Overview of energy above the bulk, mean nearest-neighbour distance and layer spacing in sheets that contain tellurium

For 13 sheets that contain tellurium, the energy above the bulk, mean nearest-neighbour distance and layer spacing were calculated with optB88-vdW using CP2K, and the results are given below.

\begin{tabular}{lrrrr}
\hline
crystal & form & energy above the bulk (J/m²) & mean nearest-neighbour distance (Å) & layer spacing (Å) \\
\hline
GaTe & 2 layers & 0.3 & 2.61 & 8.65 \\
BiSbTe2Se & 2 layers & 0.4 & 3.07 & 10.30 \\
PbBi2Te4 & 2 layers & 0.4 & 3.20 & 14.41 \\
MoTe2 & 2 layers & 0.4 & 2.77 & 7.23 \\
ZrHfTe2Se2 & 2 layers & 0.4 & 2.76 & 6.65 \\
CaSiTe3 & 2 layers & 0.4 & 2.94 & 10.93 \\
TaPtTe2Se2 & 2 layers & 0.4 & 2.62 & 6.60 \\
WTe2 & 2 layers & 0.4 & 2.77 & 7.22 \\
BiSbTeSe2 & 2 layers & 0.4 & 2.97 & 9.91 \\
GeBiSbTe4 & 2 layers & 0.4 & 3.05 & 14.40 \\
ZrNbTe2S2 & 2 layers & 0.5 & 2.63 & 6.59 \\
WTeS & 4 layers & 0.6 & 2.55 & 6.71 \\
GeSb2Te2S2 & 2 layers & 0.9 & 2.85 & 13.40 \\
\hline
\end{tabular}

- The mean nearest-neighbour distance ranges from 2.55 Å for WTeS to 3.20 Å for PbBi2Te4.
- As a tendency, the mean nearest-neighbour distance grows with the layer spacing across these crystals.
- Against this tendency, GaTe combines a larger layer spacing than ZrHfTe2Se2 (8.65 Å against 6.65 Å) with a mean nearest-neighbour distance that is smaller (2.61 Å against 2.76 Å).
- Likewise, WTeS has a larger layer spacing than ZrNbTe2S2, with 6.71 Å against 6.59 Å, and yet the mean nearest-neighbour distance of WTeS, at 2.55 Å, is smaller than the value of 2.63 Å for ZrNbTe2S2.